### Electron affinity, ionisation energy and band gap computed for films that contain silicon

This table holds electron affinity, ionisation energy and band gap for 15 films that contain silicon, each obtained from HSE06@PBE calculations run in GPAW 26.7.0. Structures were relaxed beforehand with PBE.

```
crystal           crystal structure                    film  electron affinity (eV)  ionisation energy (eV)  band gap (eV)
HfSiC2(11-20)                  P3m1                   8.3 Å                     2.6                    4.02           1.41
Si3Ge(100)                     P2/m         6.4 Å, H-capped                     3.2                    5.20           1.99
Si2N2O(110)                  Cmc2_1                  18.9 Å                     2.5                    7.71           5.21
Si2Ge(010)                     Imm2         5.9 Å, H-capped                     3.1                    5.23           2.17
SiGe(100)                      Pmna         6.0 Å, H-capped                     3.1                    5.11           2.05
PtSiS(001)                    P2_13                   5.8 Å                     4.6                    6.06           1.49
ZnSiN2(11-20)                   R3m                   9.3 Å                     3.9                    6.40           2.48
HfSiO4(010)                    Cmmm                   6.6 Å                     4.6                    8.59           3.97
Si2SO3(0001)                      –   7 Å, S at the surface                     3.9                    7.96           4.04
SnSiO4(100)                 P-42_1m                   4.5 Å                     5.0                    9.30           4.31
Si4Ge(001)                     C2/m         8.3 Å, H-capped                     3.3                    5.44           2.18
ZrSiC2(11-20)                   R3m                   9.9 Å                     2.5                    3.98           1.50
SiGe4(100)                     C2/m        11.6 Å, H-capped                     3.5                    4.97           1.47
Si15As2N18(0001)                  –  7 Å, As at the surface                     4.0                    5.86           1.90
SiS2(110)                     I-42d                  12.0 Å                     3.9                    7.53           3.59
```

The ionisation energy ranges from 3.98 eV for ZrSiC2(11-20) to 9.30 eV for SnSiO4(100). A higher ionisation energy tends to go with a larger band gap in this set.

PtSiS(001) and SiGe(100) go against this: PtSiS(001) has the higher ionisation energy (6.06 eV against 5.11 eV), yet its band gap is smaller, 1.49 eV against 2.05 eV. Mean ionisation energy: 8.39 eV for the 4 entries that contain oxygen, 5.44 eV for the rest.